Using VASP with PBE, we computed the densities for a set of 8 crystals of space group Fm-3m, listed in the table that follows. Mean atomic masses are included for reference. They come from the formulas, not from the calculations.

```
crystal  density (g/cm³)  mean atomic mass (u)
Ta3Cr              14.85                 148.7
PdSb3               8.20                 117.9
Sc3Re               6.77                  80.3
Y3V                 5.02                  79.4
Li3Hg               5.28                  55.4
YNb3N6              5.45                  45.2
PtH6C2              7.51                  25.0
Li                  0.48                   6.9
```

Crystals with a higher mean atomic mass mostly have a higher density as well, though the trend is not strict. Not every crystal fits, though. Y3V has a mean atomic mass of 79.4 u against 25.0 u for PtH6C2, but its density, at 5.02 g/cm³, is lower than the 7.51 g/cm³ of PtH6C2. The volume per atom of Y3V is 26.29 Å³, compared with 5.53 Å³ for PtH6C2. That extra room is why Y3V ends up less dense, despite its heavier atoms. Ta3Cr stands out with the highest density in the table (14.85 g/cm³), and Li has the lowest density (0.48 g/cm³).